# Calculated values of effective hole mass, effective electron mass and band gap across crystals of two elements

For 15 crystals of two elements, the effective hole mass, effective electron mass and band gap were calculated with GLLB-SC using GPAW, and the results are collected in the table below. Structural relaxation was carried out separately, using r2SCAN+D3(BJ), before the properties were calculated.

```
crystal           hole mass (mₑ)  electron mass (mₑ)  band gap (eV)
InSe (P-6m2)                0.22               0.116          1.012
HgI2 (P4_2/nmc)             0.50               0.213          2.101
CuI (P4/nmm)                0.51               0.228          3.143
GaTe (C2/m)                 0.38               0.241          1.608
SiP2 (Pbam)                 0.78               0.325          1.923
Sb2S3 (C2/m)                0.59               0.511          2.024
TeBr2 (rutile)              1.21               0.528          1.691
HfS2 (CdI2 type)            0.86               0.658          2.091
AsI3 (R-3)                  1.45               0.673          3.317
HfS2 (P6_3mc)               0.89               0.683          2.207
SiSe2 (Ibam)                1.39               0.709          3.264
BiBr3 (C2/m)                2.59               0.731          4.472
TeCl2 (rutile)              2.25               0.759          1.956
PtO2 (CdI2 type)            2.26               1.050          2.396
PBr2 (P-1)                  1.57               1.181          3.293
```

Sorting the table by effective hole mass shows the effective electron mass generally increasing as well, with some exceptions. BiBr3 and PBr2 go against this tendency. BiBr3 has the larger effective hole mass (2.59 mₑ against 1.57 mₑ), yet its effective electron mass is smaller (0.731 mₑ against 1.181 mₑ). For the 3 entries that contain bromine, the mean effective hole mass comes to 1.79 mₑ. For all other entries it is 1.01 mₑ.